Table of computed effective electron mass and density for crystals that contain oxygen

For 18 crystals that contain oxygen, the table reports the effective electron mass and density. All entries come from PBE calculations that we run in Quantum ESPRESSO. Measured volumes are usually slightly smaller than those from PBE, and measured densities accordingly slightly higher.

```
crystal                 electron mass (mₑ)  density (g/cm³)
NaCu7O4 (C2/m)                       1.484            5.253
Au2BiAsO8 (C2)                       1.507            6.415
Li4NbBi2SbO12 (Imm2)                 0.657            4.559
NaLaZr2O6 (P4/mmm)                   0.616            5.179
CaZnPt3O8 (R3m)                      1.215            8.150
Ni4SiGeO8 (F-43m)                    0.814            5.536
ZrGeO4 (P-4m2)                       0.260            5.718
TiO2 (Pbca)                          1.821            4.021
NaLi7O4 (P-43m)                      0.622            2.056
CoCuSeO (R3m)                        0.522            6.250
ScAlBi2O6 (R3)                       0.563            7.630
YNbO4 (Imm2)                         1.179            3.061
SrTiO3 (Imma)                        0.616            4.997
YMn2O4 (C2/c)                        1.163            4.735
ZrSiO4 (C2)                          0.675            2.140
K2ZrB2O6 (R-3m)                      1.097            3.240
Sr4ZrHfTi2O12 (I4/mmm)               0.660            5.666
SnO2 (P6_222)                        0.355            3.591
```

Of all entries, TiO2 shows the largest effective electron mass, at 1.821 mₑ, while ZrGeO4 shows the smallest effective electron mass, at 0.260 mₑ. In this set, the effective electron mass does not follow the density in any evident way. NaCu7O4 and NaLaZr2O6 show that a similar density (5.253 g/cm³, 5.179 g/cm³) does not imply a similar effective electron mass (1.484 mₑ, 0.616 mₑ).